For each of 13 crystals of the CsCl type, the table gives the lattice parameter a and density as calculated with PW91 in GPAW.

```
crystal  a (Å)  density (g/cm³)
BePd      2.83              8.4
MnZn      2.99              7.5
AlIr      3.02             13.2
HfOs      3.26             17.7
ZrSi      3.32              5.4
YZn       3.57              5.6
LaZn      3.76              6.4
HgTe      3.81              9.9
InTe      3.87              6.9
SrTl      4.10              7.0
CsCl      4.18              3.8
CsBr      4.38              4.2
CsI       4.66              4.3
```

The lattice parameter a and the density tend to move in opposite directions in this set. SrTl does not follow this: its lattice parameter a is larger than that of ZrSi (4.10 Å against 3.32 Å), yet its density is higher (7.0 g/cm³ against 5.4 g/cm³). Averaged over the 3 crystals that contain caesium, the density is 4.1 g/cm³. For the rest it is 8.8 g/cm³.